### Poisson's ratio and elastic constant C44 of crystals of two elements

So we have 17 crystals of two elements. For each, the table shows the Poisson's ratio and elastic constant C44, calculated with PET-OMat-S. The code was UPET.

| crystal | Poisson's ratio | C44 (GPa) |
|---|---|---|
| Ga2Cu (P4/mmm) | 0.3826 | 19.1 |
| ScSi3 (Cu3Au type) | 0.3310 | 39.4 |
| Hf3N4 (Fd-3m) | 0.3325 | 105.7 |
| InSn3 (I4/mmm) | 0.4409 | 9.9 |
| Li2Zn (P6/mmm) | 0.2460 | 12.0 |
| YPt2 (cubic Laves) | 0.3118 | 79.8 |
| LaIn (CsCl type) | 0.3567 | 34.0 |
| Fe3Ag (Cu3Au type) | 0.3927 | 68.6 |
| Ru2O3 (R-3c) | 0.3853 | 128.8 |
| RuTe2 (Pa-3) | 0.2262 | 65.3 |
| MnFe (CsCl type) | 0.3374 | 126.3 |
| NiAs2 (Pa-3) | 0.3165 | 37.6 |
| MgS (rock salt) | 0.2098 | 53.4 |
| Ta3Mo5 (Im-3m) | 0.3490 | 61.9 |
| Hf7V (P-6m2) | 0.3051 | 46.8 |
| ZnS (wurtzite) | 0.2945 | 30.1 |
| TlSe (I4/mcm) | 0.3302 | 4.9 |

Compare the elastic constant C44 with the Poisson's ratio. There's no clear pattern in this table. Which crystal has the highest Poisson's ratio? That's InSn3, at 0.4409. The lowest belongs to MgS, at 0.2098.